### Computed maximum atomic spin moment and maximum gap near the Fermi level of point defects in crystals that contain oxygen

The table lists the maximum atomic spin moment and maximum gap near the Fermi level of 9 point defects in crystals that contain oxygen. All values were calculated with rev-vdW-DF2 in VASP. All crystal structures came from an earlier relaxation with PBE.

| crystal | crystal structure | defect | max. spin moment of an atom (μB) | max. gap near the Fermi level (eV) |
|---|---|---|---|---|
| PbCO4 | I4_1md | Pb vacancy, cell of 23 atoms | 0.490 | 0.312 |
| ZrHfO4 | P-4m2 | Bi-doped, cell of 24 atoms | 0.145 | 3.327 |
| Ti2MnNiO6 | R3 | Ti-on-Mn antisite, cell of 40 atoms | 4.221 | 0.435 |
| YTaO4 | P2_1 | Y interstitial, cell of 25 atoms | 0.333 | 2.037 |
| Na2TaNbO6 | C2 | 25% Hg | 0.364 | 1.884 |
| GeO2 | P4_32_12 | Ge vacancy, cell of 23 atoms | 0.793 | 1.347 |
| Ti3GeO8 | P2/m | Ti vacancy (site 2 of 2), cell of 47 atoms | 0.001 | 1.980 |
| Al2O3 | R-3c | Cd-doped, cell of 40 atoms | 0.097 | 4.714 |
| Si2GeO6 | C2 | 25% Al | 0.214 | 4.018 |

In most pairs of crystals, the one with the larger maximum atomic spin moment had the smaller maximum gap near the Fermi level. Si2GeO6 with 25% Al and the Ti vacancy in Ti3GeO8 did not fit this. The maximum atomic spin moment of Si2GeO6 with 25% Al was larger (0.214 μB against 0.001 μB), but its maximum gap near the Fermi level, 4.018 eV, was larger than the 1.980 eV of the Ti vacancy in Ti3GeO8. The Ti-on-Mn antisite in Ti2MnNiO6 came out with the largest maximum atomic spin moment (4.221 μB), while the Ti vacancy in Ti3GeO8 had the smallest (0.001 μB).